## Crystals that contain bismuth: bulk modulus, mean nearest-neighbour distance and elastic constant C11

Listed below are 8 crystals that contain bismuth together with their bulk modulus, mean nearest-neighbour distance and elastic constant C11. All values were calculated with PBEsol using GPAW.

<table>
<tr><th>crystal</th><th>structure</th><th>bulk modulus (GPa)</th><th>mean nearest-neighbour distance (Å)</th><th>C11 (GPa)</th></tr>
<tr><td>CuAgBi2O4</td><td>P-6m2</td><td>102.4</td><td>2.04</td><td>128.16</td></tr>
<tr><td>Al3Bi2As</td><td>P3m1</td><td>50.1</td><td>2.60</td><td>86.99</td></tr>
<tr><td>ScNiBi</td><td>half-Heusler</td><td>102.3</td><td>2.67</td><td>191.56</td></tr>
<tr><td>CaMg2BiAs</td><td>P3m1</td><td>44.7</td><td>2.82</td><td>84.33</td></tr>
<tr><td>InCdBiTe</td><td>R3m</td><td>38.5</td><td>2.85</td><td>62.37</td></tr>
<tr><td>Sr3BiP</td><td>Pm-3m</td><td>33.1</td><td>3.09</td><td>87.52</td></tr>
<tr><td>YBi</td><td>rock salt</td><td>60.2</td><td>3.12</td><td>148.23</td></tr>
<tr><td>SnBi</td><td>rock salt</td><td>54.1</td><td>3.13</td><td>131.67</td></tr>
</table>

The elastic constant C11 of ScNiBi, 191.56 GPa, is the highest value in the table. At the other end, 62.37 GPa is obtained for InCdBiTe. In general, the elastic constant C11 is higher where the bulk modulus is higher. CuAgBi2O4 and YBi go against this. Although the bulk modulus of CuAgBi2O4 (102.4 GPa) is higher than that of YBi (60.2 GPa), a lower elastic constant C11 is obtained for CuAgBi2O4: 128.16 GPa against 148.23 GPa. For CaMg2BiAs and Sr3BiP, too, the tendency does not hold. The bulk modulus of CaMg2BiAs is higher (44.7 GPa against 33.1 GPa), but an elastic constant C11 of 84.33 GPa is calculated for CaMg2BiAs, which is lower than the 87.52 GPa obtained for Sr3BiP. The bulk modulus of CuAgBi2O4, 102.4 GPa, is close to that of ScNiBi, 102.3 GPa. The elastic constant C11, however, is 128.16 GPa for CuAgBi2O4 and 191.56 GPa for ScNiBi.